For this table I ran UPET 0.3.1 with PET-OMat-S+D3(BJ) on 11 crystals that contain molybdenum and took their mean nearest-neighbour distance, Poisson's ratio and bulk modulus from the output.

| crystal | structure | mean nearest-neighbour distance (Å) | Poisson's ratio | bulk modulus (GPa) |
|---|---|---|---|---|
| W3MoTe2Se6 | Pm | 2.5640 | 0.242 | 52 |
| Mo2TeSe3 | P-6m2 | 2.5606 | 0.243 | 52 |
| WMoTe2Se2 | Pmn2_1 | 2.6111 | 0.262 | 53 |
| W3MoTe3Se4S | Pm | 2.5506 | 0.246 | 54 |
| W3MoTe2SeS5 | Pm | 2.4646 | 0.257 | 54 |
| W2MoSe2S4 | Cm | 2.4288 | 0.232 | 56 |
| WMo3Se2S6 | Cm | 2.4198 | 0.236 | 56 |
| W2MoTe3Se3 | Cm | 2.5986 | 0.235 | 56 |
| WMoTeSe3 | Pmn2_1 | 2.5622 | 0.244 | 57 |
| Mo3TeSeS4 | Cm | 2.4432 | 0.245 | 58 |
| WMo3S8 | P6_3/mmc | 2.3988 | 0.248 | 61 |

I can't find any clear relation between mean nearest-neighbour distance and Poisson's ratio in this table. The Poisson's ratio ranges from 0.232 for W2MoSe2S4 up to 0.262 for WMoTe2Se2.